Band gaps of crystals of space group P2_1/c

For 6 crystals of space group P2_1/c, the band gaps were calculated with PBE+D3 using CP2K 2026.2 and are given below. Before the present calculations, all structures had been relaxed using PBE. The mean atomic mass follows from the composition and is therefore not a calculated result.

```
crystal  band gap (eV)  mean atomic mass (u)
ZnSiN2            2.99                 30.37
KSb               0.65                 80.43
Mg3N2O8           4.97                 17.61
AgP2              0.62                 56.61
CuAgS2            0.00                 58.88
SiGeO4            2.54                 27.45
```

With 4.97 eV, the band gap of Mg3N2O8 is the largest in the table. That of CuAgS2, 0.00 eV, is the smallest. In most cases, the band gap is smaller where the mean atomic mass is higher. The tendency is not followed by ZnSiN2 and SiGeO4. Although the mean atomic mass of ZnSiN2 is higher (30.37 u against 27.45 u), its band gap is larger than that of SiGeO4 (2.99 eV against 2.54 eV).